Maximum zone-centre phonon frequency without LO shift, lattice parameter a and band gap, calculated for crystals of space group I4_1/amd

This table holds calculated maximum zone-centre phonon frequency without LO shift, lattice parameter a and band gap for 6 crystals of space group I4_1/amd. The method was WC, and the program was SIESTA 5.4.2. Mean atomic masses come from the formulas, not from the calculations.

| crystal | max. phonon at Γ, no LO shift (cm⁻¹) | a (Å) | band gap (eV) | mean atomic mass (u) |
|---|---|---|---|---|
| SrLi4N2 | 748.2 | 3.823 | 0.9 | 20.5 |
| MgHfN2 | 569.7 | 4.420 | 0.7 | 57.7 |
| HfCdN2 | 519.5 | 4.525 | 0.7 | 79.7 |
| BaLi2O2 | 740.3 | 5.548 | 2.6 | 36.6 |
| Sn | 136.9 | 5.871 | 0.0 | 118.7 |
| BaAu2O2 | 546.8 | 5.922 | 1.6 | 112.7 |

As a rule, though not in every case, the crystals with a higher maximum zone-centre phonon frequency without LO shift have a lower mean atomic mass. BaAu2O2 and HfCdN2 go against this tendency. The maximum zone-centre phonon frequency without LO shift of BaAu2O2 is 546.8 cm⁻¹ and that of HfCdN2 is 519.5 cm⁻¹, but the mean atomic mass of BaAu2O2, 112.7 u, is higher than that of HfCdN2, 79.7 u. SrLi4N2 has the highest maximum zone-centre phonon frequency without LO shift in the table, 748.2 cm⁻¹. The lowest belongs to Sn, with 136.9 cm⁻¹.